Poisson's ratio and band gap for a set of crystals that contain tellurium

This table holds the Poisson's ratio and band gap of 9 crystals that contain tellurium. All values were computed in the unnamed code at the r2SCAN+D3(BJ) level.

```
crystal     structure  Poisson's ratio  band gap (eV)
Te5Se              C2            0.233          0.458
Bi2TeSe2           Cm            0.275          0.469
InGeTe3         P-31m            0.256          0.773
Ga4TeSe2S        P3m1            0.237          1.107
GaInGe2Te6       P312            0.268          0.500
ZrTe2            Pa-3            0.337          0.000
NbTeSe          P-3m1            0.232          0.000
ZnHgTeSe          R3m            0.340          0.151
SrZrTeO2       P4/mmm            0.271          2.019
```

There is no clear connection here between the band gap and the Poisson's ratio. The Poisson's ratio is highest for ZnHgTeSe (0.340) and lowest for NbTeSe (0.232).